Below are the density and mean nearest-neighbour distance of 8 crystals of space group P4/mmm. None of these values is measured: each was calculated with PBE, using the unnamed code.

| crystal | density (g/cm³) | mean nearest-neighbour distance (Å) |
|---|---|---|
| In2TeSe | 6.3 | 3.0546 |
| MgZn3Bi2S | 5.9 | 2.7774 |
| Cs2ZrI2F4 | 4.3 | 2.7024 |
| BeHgS2 | 6.4 | 2.5698 |
| WMoSe6 | 5.2 | 2.4666 |
| Mn3Fe4Pt | 10.0 | 2.4633 |
| Mg6Zn2BN | 2.9 | 2.3602 |
| LiInO | 5.5 | 2.1821 |

The density ranges from 2.9 g/cm³ for Mg6Zn2BN to 10.0 g/cm³ for Mn3Fe4Pt. The density and the mean nearest-neighbour distance do not appear to be related in any clear way for these crystals.